### Minimum direct gaps of crystals that contain arsenic, calculated values

For this sheet I ran WC calculations in GPAW on 13 crystals that contain arsenic. The table gives the resulting minimum direct gaps. I took the crystal structures from earlier relaxations with PBEsol. I did not calculate the mean atomic mass. It is fixed by the chemical formula alone.

| crystal | mean atomic mass (u) | minimum direct gap (eV) |
|---|---|---|
| AlInAs2 (P3m1) | 72.91 | 0.4 |
| NaZnAs (P4/nmm) | 54.43 | 0.4 |
| Al4Sb2AsP (I-42m) | 57.17 | 0.6 |
| Al3SbAsP (Cm) | 51.43 | 0.8 |
| CdAs2 (I4_122) | 87.42 | 0.8 |
| CaBe2As2 (P-3m1) | 41.59 | 1.3 |
| CaMg2As2 (P-3m1) | 47.71 | 1.6 |
| Al5AsP4 (I-4) | 33.37 | 1.8 |
| Nb2SbAsO8 (P1) | 42.54 | 2.0 |
| Ta2SbAsO8 (P1) | 57.21 | 2.6 |
| PbAs2O6 (P-31m) | 50.34 | 2.7 |
| Na3AsS4 (P-43m) | 34.02 | 2.9 |
| CaAs2O6 (P-31m) | 31.77 | 3.9 |

Nearly the same mean atomic mass does not mean the same minimum direct gap here: Al4Sb2AsP has 57.17 u and 0.6 eV, Ta2SbAsO8 has 57.21 u and 2.6 eV. The mean atomic mass and the minimum direct gap tend to move in opposite directions: where the mean atomic mass is higher, the minimum direct gap is mostly smaller. The tendency does not hold for Ta2SbAsO8 and CaBe2As2: although the mean atomic mass of Ta2SbAsO8 (57.21 u) is higher than that of CaBe2As2 (41.59 u), the minimum direct gap of Ta2SbAsO8 (2.6 eV) is larger than that of CaBe2As2 (1.3 eV). A further exception is CdAs2 against NaZnAs: CdAs2 has the higher mean atomic mass (87.42 u versus 54.43 u), but its minimum direct gap is larger, at 0.8 eV compared with 0.4 eV. Of the crystals in the table, 4 contain oxygen. Their mean minimum direct gap is 2.8 eV, against 1.2 eV for the remaining ones.